This data set contains 12 crystals of space group Imm2. For each, VASP with PBEsol provides the calculated band gap and refractive index. The band gaps here come from PBEsol, which usually gives smaller values than measurements do. These results describe crystals that may or may not be made in practice, and some of them exist only on paper.

```
crystal	band gap (eV)	long-wavelength refractive index
Zr2HfTiO8	2.56	2.4
MgSiO3	4.56	1.8
As3N5	1.05	2.7
Mg3Se2S	2.61	2.1
SiGe2SnO8	1.76	2.1
Al2B3N5	2.90	2.2
LuScAl2O6	3.80	2.1
NaLiC2	3.33	1.7
CaSi6N8	3.10	2.2
AlGa4AsP4	1.36	3.3
Zn2BeSeS2	2.55	2.5
Mg3TeSeS	1.86	2.2
```

AlGa4AsP4 has the highest refractive index in the table, at 3.3, and NaLiC2 has the lowest, at 1.7. As a rule, though not without exceptions, the band gap is smaller where the refractive index is higher. Zr2HfTiO8 and SiGe2SnO8 run against this tendency: Zr2HfTiO8 has the higher refractive index (2.4 against 2.1), yet its band gap is larger (2.56 eV against 1.76 eV).